# Calculated elastic constant C13, volume per atom and Young's modulus of crystals of four elements

The following 13 crystals of four elements are shown with elastic constant C13, volume per atom and Young's modulus. The calculations used MACE-MPA-0 and were run in MACE.

```
crystal     structure  C13 (GPa)  volume per atom (Å³)  Young's modulus (GPa)
K2Ca2BiAs        P4mm      16.21                36.460                  31.19
Cd8TeSe3S4       P3m1      29.16                28.961                  36.69
Li2MnSnS4       I-42m      30.92                22.080                  45.33
AlCuHg2Se4        I-4      42.21                26.281                  46.52
InBPN            P3m1      47.35                14.213                  99.10
Mg4HfGeO8        P3m1      55.34                11.939                  90.37
ScGaCu2S4       I-42m      58.47                20.305                  53.67
ZrTi2Pb3O9      P-3m1      67.70                13.486                 162.69
Ba2CaSn3O9     P4/mmm      76.99                14.240                 203.15
Mn2CdFe4Ge       R-3m      82.28                12.840                 107.16
Al2NiAgRu        I4mm      84.59                14.326                 103.73
BaCaNb2O6      P4/mmm      90.36                13.706                 169.20
Ba2HfTiO6      P4/mmm      98.45                14.023                 247.30
```

The Young's modulus and the volume per atom tend to run opposite. A higher Young's modulus usually comes with a smaller volume per atom. This does not hold for Ba2CaSn3O9 and Mg4HfGeO8. Ba2CaSn3O9 has the higher Young's modulus of the two, 203.15 GPa against 90.37 GPa. Its volume per atom of 14.240 Å³ is larger than the 11.939 Å³ of Mg4HfGeO8. The volume per atom is largest for K2Ca2BiAs (36.460 Å³) and smallest for Mg4HfGeO8 (11.939 Å³).